Below are the calculated density and mean nearest-neighbour distance of 11 crystals of space group P4/mmm that contain cobalt. The calculations used SevenNet-0 as implemented in SevenNet 0.13.0. The mean atomic mass is not a result of the calculations, but follows directly from the chemical formula.

<table>
<tr><th>crystal</th><th>density (g/cm³)</th><th>mean nearest-neighbour distance (Å)</th><th>mean atomic mass (u)</th></tr>
<tr><td>Sr2CoCuO6</td><td>5.58</td><td>2.0779</td><td>39.37</td></tr>
<tr><td>Al4CoNi3</td><td>5.97</td><td>2.4845</td><td>42.87</td></tr>
<tr><td>La2AlCoO6</td><td>6.72</td><td>2.0624</td><td>45.97</td></tr>
<tr><td>MnCo</td><td>8.97</td><td>2.4448</td><td>56.94</td></tr>
<tr><td>AlGa2Co3</td><td>7.98</td><td>2.4883</td><td>57.20</td></tr>
<tr><td>MnFeCo6</td><td>8.82</td><td>2.4726</td><td>58.05</td></tr>
<tr><td>FeCo7</td><td>8.91</td><td>2.4730</td><td>58.55</td></tr>
<tr><td>CoNi</td><td>9.03</td><td>2.4631</td><td>58.81</td></tr>
<tr><td>CoRh</td><td>10.69</td><td>2.5980</td><td>80.92</td></tr>
<tr><td>TaCo2Rh</td><td>12.71</td><td>2.6343</td><td>100.43</td></tr>
<tr><td>Ta4CoNi</td><td>13.47</td><td>2.5569</td><td>140.24</td></tr>
</table>

As a rule, though not without exceptions, the mean nearest-neighbour distance is larger for crystals whose mean atomic mass is higher. A departure from this pattern is seen for CoNi and Al4CoNi3. Their mean atomic masses are 58.81 u and 42.87 u, so CoNi has the higher mean atomic mass, but the mean nearest-neighbour distances are 2.4631 Å and 2.4845 Å, so the mean nearest-neighbour distance of CoNi is smaller. Likewise, FeCo7 has the higher mean atomic mass when set against AlGa2Co3, at 58.55 u versus 57.20 u, while its mean nearest-neighbour distance, at 2.4730 Å, is smaller than the 2.4883 Å of AlGa2Co3. The largest mean nearest-neighbour distance in the table belongs to TaCo2Rh (2.6343 Å), the smallest to La2AlCoO6 (2.0624 Å).